**Point defects in crystals that contain iridium, calculated maximum shift of a host atom and outward shift of the neighbours**

This entry records maximum shift of a host atom and outward shift of the neighbours for 6 point defects in crystals that contain iridium. None of the values are measured: each comes from a PBE calculation in GPAW 26.7.0.

| crystal | crystal structure | defect | max. shift of a host atom (Å) | mean outward shift of neighbours (Å) |
|---|---|---|---|---|
| Ti6Al16Ir7 | Fm-3m | Ti-on-Al antisite (13-fold site), cell of 29 atoms | 0.04 | 0.011 |
| Co3IrSi3Ge | R3 | Si-on-Ir antisite, cell of 32 atoms | 0.32 | −0.061 |
| Co3IrSi4 | R3 | Si-on-Ir antisite, cell of 32 atoms | 0.21 | −0.050 |
| LiAl2Ir | Heusler | Ir vacancy, cell of 31 atoms | 0.08 | 0.080 |
| Al4RhIr | I4/mmm | Rh vacancy, cell of 23 atoms | 0.09 | −0.024 |
| LaIr2 | cubic Laves | La vacancy, cell of 23 atoms | 0.43 | −0.051 |

There is a general tendency in the table for a larger maximum shift of a host atom to go with a smaller outward shift of the neighbours, although it does not hold for every pair. Compare the Ir vacancy in LiAl2Ir and the Ti-on-Al antisite in Ti6Al16Ir7. Although the Ir vacancy in LiAl2Ir has the larger maximum shift of a host atom (0.08 Å, with 0.04 Å for the Ti-on-Al antisite in Ti6Al16Ir7), its outward shift of the neighbours is larger, at 0.080 Å against 0.011 Å. Outward shift of the neighbours runs from −0.061 Å for the Si-on-Ir antisite in Co3IrSi3Ge up to 0.080 Å for the Ir vacancy in LiAl2Ir.